**Films that contain oxygen: band gap, ionisation energy and electron affinity**

This table collects band gap, ionisation energy and electron affinity for 9 films that contain oxygen, each calculated with LDA in SIESTA. The crystal structures were relaxed beforehand with r2SCAN.

| crystal | crystal structure | film | band gap (eV) | ionisation energy (eV) | electron affinity (eV) |
|---|---|---|---|---|---|
| LiTaO2(11-20) | P6_3/mmc | 7.2 Å | 0.2 | 3.1 | 2.9 |
| Ca4Bi2O(100) | I4/mmm | 9.4 Å | 0.5 | 2.8 | 2.4 |
| ScInCu2O4(11-20) | P-3m1 | 6.5 Å | 0.7 | 4.9 | 4.2 |
| MgZn2Cd3O6(10-10) | P31m | 10.1 Å | 1.0 | 5.9 | 4.9 |
| GeO2(101) | rutile | 7.3 Å | 1.8 | 7.4 | 5.6 |
| YNbO4(001) | P2/c | 7.9 Å | 3.5 | 7.3 | 3.8 |
| TaAlO4(100) | C2/m | 11.6 Å | 3.8 | 7.8 | 4.0 |
| ZrO2(100) | C2/m | 12.6 Å | 4.1 | 7.3 | 3.2 |
| SiO2(100) | rutile | 8.4 Å | 4.7 | 8.8 | 4.2 |

Crystals with a larger band gap mostly have a higher ionisation energy as well. Compare ZrO2(100) with GeO2(101). ZrO2(100) has the larger band gap, 4.1 eV against 1.8 eV, and still its ionisation energy of 7.3 eV is lower than the 7.4 eV of GeO2(101). The highest ionisation energy in the table belongs to SiO2(100), at 8.8 eV, and the lowest to Ca4Bi2O(100), at 2.8 eV.